PET-MAD-S 1.6 calculations in UPET gave the elastic constant C33 and longitudinal speed of sound listed here for 17 crystals that contain gallium.

```
crystal             C33 (GPa)  longitudinal speed of sound (km/s)
Ga2BSb3 (P3m1)            136                                4.42
Al2GaAsP2 (I-4m2)         115                                6.30
Ga3InSb4 (P-4m2)           70                                3.82
GaIn2As3 (I-4m2)           86                                4.22
Ga5InP6 (P3m1)            160                                5.65
GaIn2Sb2As (P3m1)          96                                3.82
ScAl2GaN4 (R-3m)          565                                9.65
Ga2AsP (P-4m2)            111                                5.21
Al3GaInP5 (R3m)           158                                6.42
Al2GaSbAs2 (P3m1)         124                                4.93
AlGa4Bi5 (I-4)             62                                3.24
Ga2InSb2As (I-4m2)         76                                3.97
Ga2Mo (P6_3/mmc)          264                                5.10
Y4GaN5 (R-3m)             314                                6.68
Ga2In2N3F3 (R3)           108                                5.23
Li2AlGaTe4 (I-4)           42                                3.32
Sc3Al3Ga2N8 (P3m1)        278                                8.20
```

- The elastic constant C33 ranges from 42 GPa for Li2AlGaTe4 to 565 GPa for ScAl2GaN4.
- In most pairs of crystals, the one with the higher longitudinal speed of sound also has the higher elastic constant C33.
- The trend fails for Al2GaAsP2 against Ga2Mo. With the higher longitudinal speed of sound (6.30 km/s against 5.10 km/s), Al2GaAsP2 has the lower elastic constant C33 (115 GPa against 264 GPa).
- Ga2In2N3F3 and Ga2BSb3 likewise run against the trend, since the longitudinal speed of sound of Ga2In2N3F3 is higher, 5.23 km/s compared with 4.42 km/s, while its elastic constant C33 is lower, 108 GPa compared with 136 GPa.